# Table of calculated density of states near the Fermi level, surface energy and work function for films with (11-20) faces

The following table contains 6 films with (11-20) faces. For each, the density of states near the Fermi level, surface energy and work function were computed with PW91 in SIESTA 5.4.2.

| crystal | crystal structure | film | DOS within 0.2 eV of the Fermi level (states/eV per atom) | surface energy (J/m²) | work function (eV) |
|---|---|---|---|---|---|
| IrRu(11-20) | R-3m | 4.1 Å | 1.20 | 3.0 | 4.400 |
| CoCu(11-20) | WC type | 6.1 Å | 1.09 | 2.3 | 4.147 |
| Ti(11-20) | P6/mmm | 6.8 Å | 1.96 | 2.2 | 3.749 |
| Ti4PdSi(11-20) | P-6m2 | 9.0 Å | 1.51 | 2.0 | 3.713 |
| Zr2CN(11-20) | R-3m | 8.2 Å | 0.27 | 3.0 | 2.695 |
| SiGe2Pb3(11-20) | P3m1 | 6.8 Å | 0.40 | 0.4 | 4.072 |

Sorting the crystals by density of states near the Fermi level does not bring out any consistent trend in the surface energy. The density of states near the Fermi level ranges from 0.27 states/eV per atom for Zr2CN(11-20) to 1.96 states/eV per atom for Ti(11-20).